### Computed density and volume per atom for a set of crystals that contain indium

Here the calculated density and volume per atom are shown for 14 crystals that contain indium. The values come from CHGNet 0.3.0 calculations carried out in the chgnet package. Unlike the other columns, the mean atomic mass needs no calculation, since it is fixed by the formula alone.

| crystal | structure | density (g/cm³) | mean atomic mass (u) | volume per atom (Å³) |
|---|---|---|---|---|
| LiInO2 | I4_1/amd | 5.550 | 38 | 11.5 |
| ScInN2 | P4/mmm | 6.368 | 47 | 12.2 |
| In6WO12 | R-3 | 7.258 | 56 | 12.8 |
| SrVInO4 | I4mm | 5.564 | 45 | 13.5 |
| AlGaIn4N6 | P3 | 6.214 | 53 | 14.3 |
| AlIn3N4 | Pm | 6.113 | 53 | 14.5 |
| ScGaIn2N4 | I-4 | 5.677 | 50 | 14.6 |
| AlIn3N4 | R3m | 6.053 | 53 | 14.7 |
| InAg6Sn | Pmm2 | 9.072 | 110 | 20.2 |
| LiInSe2 | Pna2_1 | 4.262 | 70 | 27.2 |
| In2S3 | Imm2 | 3.815 | 65 | 28.4 |
| La3In4Ge | I4/mcm | 6.853 | 119 | 28.7 |
| AlIn3SbAs3 | P3m1 | 5.098 | 90 | 29.2 |
| LiIn2CuTe4 | I-4 | 5.189 | 101 | 32.4 |

Looking at the volume per atom column, LiIn2CuTe4 comes out on top with 32.4 Å³ and LiInO2 at the bottom with 11.5 Å³. In this table, a larger volume per atom mostly goes along with a higher mean atomic mass. In6WO12 and ScGaIn2N4 are one counterexample. The volume per atom of ScGaIn2N4 (14.6 Å³) is larger than that of In6WO12 (12.8 Å³), but the mean atomic mass of ScGaIn2N4 (50 u) is lower than that of In6WO12 (56 u). In2S3 and InAg6Sn also depart from the tendency: the volume per atom is larger for In2S3 (28.4 Å³) than for InAg6Sn (20.2 Å³), whereas the mean atomic mass is lower for In2S3 (65 u) than for InAg6Sn (110 u).